Calculations with MACE-MPA-0+D3(BJ) in MACE 0.3.16 give the change in volume per atom and distance to the site's neighbours of 14 point defects in crystals that contain sulfur. The table collects the results.

```
crystal    crystal structure                      defect  change in volume (%)  mean distance to neighbours (Å)
PtSnS4                  P3m1  Ta-doped, cell of 36 atoms                  −0.2                           2.4710
Sn4Se5S3                  Cm                    12.5% Bi                   1.1                           2.8333
Zn3Te2S                 P3m1                      25% Bi                   0.1                           2.7118
CdHgS2                    Cm                    16.7% Cl                   2.5                           2.7856
MgSO4                   Pnma                     6.25% N                   2.3                           1.5093
Sn4Se3S5                P3m1                    8.33% Ta                   0.0                           2.4808
BiSBr                   Pnma                    12.5% Te                  −0.6                           3.0954
Al4TeSeS2               P3m1  Zn-doped, cell of 32 atoms                  −0.5                           2.4331
GaS                     R-3m  Pb-doped, cell of 28 atoms                   1.6                           2.6322
ZnS                      R3m                       5% Sb                   2.3                           2.6384
SnSeS                   P3m1  Bi-doped, cell of 24 atoms                   1.1                           2.7540
ZrSnS4                 P-3m1   V-doped, cell of 24 atoms                  −2.4                           2.4276
W4Se7S                  P3m1  Ta-doped, cell of 36 atoms                   0.5                           2.5149
Ga4Te2SeS               P3m1                    6.25% Sn                   0.8                           2.7231
```

No clear connection between the change in volume per atom and the distance to the site's neighbours can be seen here. The distance to the site's neighbours spans a range from 1.5093 Å for MgSO4 with 6.25% N to 3.0954 Å for BiSBr with 12.5% Te.